How crystals that contain phosphorus compare in elastic constant C44 and estimated Vickers hardness

The table below lists the elastic constant C44 and estimated Vickers hardness of 9 crystals that contain phosphorus, all calculated with r2SCAN in VASP.

| crystal | C44 (GPa) | estimated Vickers hardness (GPa) |
|---|---|---|
| Ga4SbP3 (P6_3mc) | 40.56 | 7 |
| In2BAsP2 (P3m1) | 31.16 | 3 |
| GaBP2 (P3m1) | 67.97 | 13 |
| Ga2InP3 (I-4m2) | 58.50 | 7 |
| In2AsP (P-4m2) | 42.59 | 5 |
| B3P2N (P3m1) | 165.21 | 23 |
| In4SbAs2P (P-42m) | 35.29 | 4 |
| In2BAsP2 (I-4m2) | 43.14 | 6 |
| Al2GaP3 (P3m1) | 47.95 | 8 |

- B3P2N has the highest elastic constant C44 in the table, at 165.21 GPa, and In2BAsP2 (P3m1) the lowest, at 31.16 GPa.
- Here elastic constant C44 and estimated Vickers hardness go hand in hand. Where the elastic constant C44 is higher, the estimated Vickers hardness is usually higher too.
- Compare In2BAsP2 (I-4m2) with Ga4SbP3. In2BAsP2 (I-4m2) has a higher elastic constant C44, 43.14 GPa against 40.56 GPa, and still its estimated Vickers hardness, at 6 GPa, is lower than that of Ga4SbP3, at 7 GPa.
- Split the table in two. The 5 crystals that contain indium average 42.14 GPa in elastic constant C44, the others 80.42 GPa.